Band gap and electron affinity across a set of films with (010) faces that contain oxygen

The table below collects the band gap and electron affinity of 13 films with (010) faces that contain oxygen, all of them calculated with PBE in GPAW 26.7.0. Before these calculations were made, the structures had been relaxed with a different method, PBEsol.

```
crystal         crystal structure                     film  band gap (eV)  electron affinity (eV)
SiO2(010)                      Cc                    4.4 Å           5.86                    2.17
TeO2(010)              P2_12_12_1                    7.4 Å           3.03                    2.11
Si2CSO(010)                    Cc                   12.3 Å           2.01                    3.83
In2SiSnO7(010)                 Cm                   13.3 Å           1.95                    4.83
ZrHf2O6(010)                    –   8 Å, Zr at the surface           1.92                    1.61
MgCdSnO4(010)                   –  10 Å, Mg at the surface           1.37                    5.29
Zn3CdO4(010)                   Cm                    5.0 Å           1.33                    4.58
SnSiO4(010)                  Cmmm                    9.7 Å           1.27                    5.55
ZnCdSnO4(010)                   –  10 Å, Zn at the surface           1.05                    5.74
ZrGeO4(010)                  Cmmm                   16.7 Å           1.00                    6.11
TiGeO4(010)                  Cmmm                    9.6 Å           0.79                    6.62
V2SeO4(010)                     –  12 Å, Se at the surface           0.75                    5.25
Cd2SnO4(010)                 Pbam                   14.9 Å           0.55                    5.30
```

The largest band gap in the table belongs to SiO2(010) and the smallest to Cd2SnO4(010), the two values being 5.86 eV and 0.55 eV. The electron affinity broadly moves against the band gap, so that crystals whose band gap is larger tend to have an electron affinity that is smaller. The tendency does not hold everywhere. Compared with V2SeO4(010), SnSiO4(010) has the larger band gap (1.27 eV against 0.75 eV) but an electron affinity that is larger, 5.55 eV against 5.25 eV. In2SiSnO7(010), with a band gap of 1.95 eV, and ZrHf2O6(010), with 1.92 eV, are hardly to be told apart by this measure, but their electron affinities, 4.83 eV and 1.61 eV, are clearly different.